This table holds calculated density, density of states near the Fermi level, formation energy and volume per atom for 9 crystals of space group Amm2. The calculations used PBE and were run in GPAW.

| crystal | density (g/cm³) | DOS within 0.2 eV of the Fermi level (states/eV per atom) | formation energy (eV/atom) | volume per atom (Å³) |
|---|---|---|---|---|
| LiPb2C4 | 5.15 | 0.329 | 0.638 | 21.633 |
| Ta3Nb3Al4 | 9.00 | 0.366 | -0.229 | 17.149 |
| Al3CoCuRu | 6.52 | 0.438 | -0.503 | 12.925 |
| BaScSiGe | 4.33 | 0.778 | -0.470 | 27.142 |
| Hf3P2Se2S | 8.00 | 0.161 | -0.977 | 20.441 |
| Li2Ta2P3Cl3 | 5.11 | 0.373 | -0.609 | 18.695 |
| Ta2WMo3 | 13.94 | 0.515 | -0.080 | 16.555 |
| BaSrCu2O4 | 5.38 | 0.183 | -1.630 | 16.043 |
| Al3SiB5 | 2.96 | 0.183 | 0.174 | 10.156 |

For these crystals, the density of states near the Fermi level and the volume per atom appear unrelated. Splitting the table, the 3 crystals that contain aluminium average 13.410 Å³ in volume per atom. The others average 20.085 Å³. BaScSiGe has the largest volume per atom in the table, at 27.142 Å³. Al3SiB5 has the smallest, at 10.156 Å³.